The table lists 9 crystals of four elements together with their effective hole mass, effective electron mass and band gap, as calculated with PW91 in GPAW. All geometries come from an earlier relaxation with r2SCAN. The mean atomic mass needs no calculation, since the formula fixes it.

```json
[
  {"crystal": "Zn4Cd4Te5Se3", "structure": "Pm", "hole mass (mₑ)": 0.177, "electron mass (mₑ)": 0.066, "band gap (eV)": 0.576, "mean atomic mass (u)": 99},
  {"crystal": "Cd4TeSeS2", "structure": "Cm", "hole mass (mₑ)": 0.208, "electron mass (mₑ)": 0.074, "band gap (eV)": 0.397, "mean atomic mass (u)": 90},
  {"crystal": "Mg4Cd4Te5Se3", "structure": "Pm", "hole mass (mₑ)": 0.340, "electron mass (mₑ)": 0.127, "band gap (eV)": 1.102, "mean atomic mass (u)": 89},
  {"crystal": "MgZnCd4S6", "structure": "P3m1", "hole mass (mₑ)": 0.463, "electron mass (mₑ)": 0.160, "band gap (eV)": 1.366, "mean atomic mass (u)": 61},
  {"crystal": "AlGa2InP4", "structure": "Amm2", "hole mass (mₑ)": 0.243, "electron mass (mₑ)": 0.198, "band gap (eV)": 1.355, "mean atomic mass (u)": 51},
  {"crystal": "CaMg2CdS4", "structure": "Cm", "hole mass (mₑ)": 1.682, "electron mass (mₑ)": 0.260, "band gap (eV)": 2.499, "mean atomic mass (u)": 41},
  {"crystal": "Na2YAgBr6", "structure": "Fm-3m", "hole mass (mₑ)": 0.650, "electron mass (mₑ)": 0.368, "band gap (eV)": 2.491, "mean atomic mass (u)": 72},
  {"crystal": "Y2ScInN4", "structure": "Cm", "hole mass (mₑ)": 0.575, "electron mass (mₑ)": 0.382, "band gap (eV)": 0.995, "mean atomic mass (u)": 49},
  {"crystal": "KNb2CuO6", "structure": "R32", "hole mass (mₑ)": 3.759, "electron mass (mₑ)": 0.480, "band gap (eV)": 0.308, "mean atomic mass (u)": 38}
]
```

As a rough rule here, the larger the effective hole mass, the larger the effective electron mass. Compare CaMg2CdS4 with Y2ScInN4. The effective hole mass is larger for CaMg2CdS4 (1.682 mₑ against 0.575 mₑ), but the effective electron mass of CaMg2CdS4 is smaller (0.260 mₑ against 0.382 mₑ). The effective hole mass ranges from 0.177 mₑ for Zn4Cd4Te5Se3 up to 3.759 mₑ for KNb2CuO6. Whether all of these crystals can be made is not something these calculations tell us, and some are known only on paper.